**Calculated values of band gaps for crystals with the rock-salt structure**

For 11 crystals with the rock-salt structure, the band gaps were calculated with HSE03 using VASP. The results are given in the table below. These calculations were performed on structures previously relaxed with PBEsol. The mean atomic mass column was determined from the composition alone and did not depend on the calculations.

```
crystal  mean atomic mass (u)  band gap (eV)
HgTe                   164.09           0.00
CdTe                   120.00           0.00
PbS                    119.63           0.60
InSb                   118.29           0.00
GeTe                   100.11           0.27
AgCl                    71.66           2.16
MnSe                    66.95           2.04
NaBr                    51.45           5.21
KCl                     37.27           6.34
CaS                     36.07           3.13
MgO                     20.15           6.16
```

The band gap tended to be smaller where the mean atomic mass was higher, with some exceptions. An exception was PbS, whose mean atomic mass of 119.63 u exceeded the 118.29 u of InSb, while its band gap of 0.60 eV was larger than the 0.00 eV of InSb. A mean band gap of 0.09 eV was found for the 3 crystals that contain tellurium, against 3.21 eV for the others.